## Computed work function and density of states near the Fermi level of selected films that contain molybdenum

Each row of the table is one of 8 films that contain molybdenum. The columns give the work function and density of states near the Fermi level. All entries were obtained with PBEsol in PySCF 2.15.1.

```
crystal	crystal structure	film	work function (eV)	DOS within 0.2 eV of the Fermi level (states/eV per atom)
W2Mo3(001)	–	8 Å, W at the surface	4.28	1.3
NbWMo(11-20)	P3m1	4.5 Å	4.71	1.1
Nb2Mo3(001)	–	8 Å, Nb at the surface	4.04	1.1
Ag2Mo3(001)	–	8 Å, Ag at the surface	4.58	1.0
NbMo(100)	Cmmm	12.8 Å	3.81	0.9
Ta2W3MoSi3(010)	–	9 Å, Mo at the surface	4.24	0.8
TaMo(010)	Cmmm	9.2 Å	5.02	0.8
WMoSi2Ge2(100)	–	8 Å, Ge at the surface	4.63	0.5
```

No clear tendency links the work function to the density of states near the Fermi level here. The density of states near the Fermi level ranges from 0.5 states/eV per atom for WMoSi2Ge2(100) to 1.3 states/eV per atom for W2Mo3(001). A similar work function does not imply a similar density of states near the Fermi level. W2Mo3(001) has 4.28 eV and Ta2W3MoSi3(010) has 4.24 eV. The densities of states near the Fermi level are 1.3 states/eV per atom and 0.8 states/eV per atom.